Table of Poisson's ratio and Young's modulus for crystals of space group R-3m

Calculations with PET-OMAD-S in UPET were carried out for 6 crystals of space group R-3m, and the resulting Poisson's ratio and Young's modulus are collected in the table. No calculation is needed for the mean atomic mass, which is fixed by the formula of each crystal.

```
crystal,Poisson's ratio,mean atomic mass (u),Young's modulus (GPa)
TaWGe2,0.41,127.51,95
YSc3P4,0.22,43.46,152
HfVN2,0.27,64.36,356
Sr2InTlCd4,0.38,118.01,25
Zr2Hf3N5,0.26,78.80,371
NaLuS2,0.24,65.52,65
```

The lowest Poisson's ratio is obtained for YSc3P4 (0.22) and the highest Poisson's ratio for TaWGe2 (0.41). Where a crystal has a higher mean atomic mass than another, its Poisson's ratio is in most cases higher as well. Exceptions exist, such as Zr2Hf3N5 compared with HfVN2. The mean atomic mass of Zr2Hf3N5 (78.80 u) is higher than that of HfVN2 (64.36 u), but its Poisson's ratio (0.26) is lower than 0.27.